## Work function and density of states near the Fermi level in films with (100) faces

This table covers 9 films with (100) faces. Its columns give the work function and density of states near the Fermi level. The numbers come from LDA calculations run in GPAW 26.7.0. All structures had been relaxed in advance. That relaxation used PBEsol, a different method.

| crystal | crystal structure | film | work function (eV) | DOS within 0.2 eV of the Fermi level (states/eV per atom) |
|---|---|---|---|---|
| LiZr(100) | P4/nmm | 6.0 Å | 3.3 | 1.17 |
| RhO2(100) | rutile | 6.7 Å | 6.7 | 0.91 |
| InAu2Sb(100) | Pmmn | 4.3 Å | 4.5 | 0.75 |
| Ba2Ca3Si5(100) | – | 11 Å, Ba at the surface | 2.9 | 0.72 |
| NiPtSi2(100) | Pmn2_1 | 3.5 Å | 4.9 | 0.68 |
| ZrTiSi2(100) | Pmn2_1 | 7.4 Å | 4.0 | 0.61 |
| ZrGe(100) | Pnma | 10.5 Å | 3.1 | 0.57 |
| Al16In3Sn2(100) | – | 14 Å, Sn at the surface | 4.3 | 0.45 |
| Zn2Al16In3(100) | – | 14 Å, Zn at the surface | 4.4 | 0.40 |

Sorting the crystals by density of states near the Fermi level does not sort them by work function. No clear link between the two appears here. Let us start with the density of states near the Fermi level. LiZr(100) has the highest density of states near the Fermi level in the table, at 1.17 states/eV per atom. Zn2Al16In3(100) has the lowest, at 0.40 states/eV per atom. Let us compare averages. The 3 crystals that contain indium have a mean density of states near the Fermi level of 0.53 states/eV per atom. The rest have a mean density of states near the Fermi level of 0.78 states/eV per atom.